The table below gives the density, formation energy and mean nearest-neighbour distance of 9 crystals of space group P6_3mc. All values come from BEEF-vdW calculations carried out in VASP.

| crystal | density (g/cm³) | formation energy (eV/atom) | mean nearest-neighbour distance (Å) |
|---|---|---|---|
| MoSiC2 | 5.23 | 0.2573 | 1.94 |
| WSiC2 | 8.32 | 0.2844 | 1.94 |
| NbSiC2 | 4.86 | 0.0970 | 1.96 |
| TaSiC2 | 7.79 | 0.0711 | 1.97 |
| MoN | 8.94 | -0.3445 | 2.15 |
| TaAlMoC | 9.40 | -0.3604 | 2.30 |
| TiTaAlC | 7.86 | -0.6762 | 2.32 |
| ZrTaAlC | 8.21 | -0.6366 | 2.39 |
| Ga4SbP3 | 4.43 | -0.3102 | 2.43 |

As a rule, though not without exception, the crystals with the larger mean nearest-neighbour distance show the lower formation energy. Compare Ga4SbP3 with TaAlMoC. The mean nearest-neighbour distance of Ga4SbP3 is larger (2.43 Å against 2.30 Å), while its formation energy is higher (-0.3102 eV/atom against -0.3604 eV/atom).